Table of band gap, density and lattice parameter a for crystals of space group R3m that contain phosphorus

The table below gives the band gap, density and lattice parameter a of 9 crystals of space group R3m that contain phosphorus, calculated with AM05 in SIESTA 5.4.2. Mean atomic masses are taken from the formulae and do not come from the calculations.

| crystal | band gap (eV) | mean atomic mass (u) | density (g/cm³) | a (Å) |
|---|---|---|---|---|
| FePO3 | 0.932 | 26.96 | 3.6 | 5.444 |
| K4HgAsP | 0.977 | 66.13 | 3.0 | 5.687 |
| GaInP2 | 0.692 | 61.62 | 4.4 | 4.031 |
| Ga2AsP | 0.918 | 61.34 | 4.7 | 3.950 |
| NiPO3 | 0.000 | 27.53 | 4.0 | 5.263 |
| SnPbBiP | 0.000 | 141.47 | 7.0 | 4.847 |
| Ga4SbAs2P3 | 0.000 | 64.34 | 4.5 | 3.929 |
| Li2Zn2AsP | 1.153 | 41.76 | 4.3 | 4.105 |
| ZnSiBiP | 0.000 | 83.35 | 5.6 | 4.029 |

At 5.687 Å, the lattice parameter a of K4HgAsP is the largest in the table. The lattice parameter a of Ga4SbAs2P3, at 3.929 Å, is the smallest. The lattice parameters a and densities broadly run in opposite directions: crystals with a larger lattice parameter a mostly show a lower density. One departure from the tendency involves SnPbBiP and Ga4SbAs2P3. Although SnPbBiP has the larger lattice parameter a of the two, at 4.847 Å against 3.929 Å, its density of 7.0 g/cm³ is higher than the 4.5 g/cm³ of Ga4SbAs2P3. The 3 crystals that contain gallium have a mean lattice parameter a of 3.970 Å, against 4.896 Å for the rest.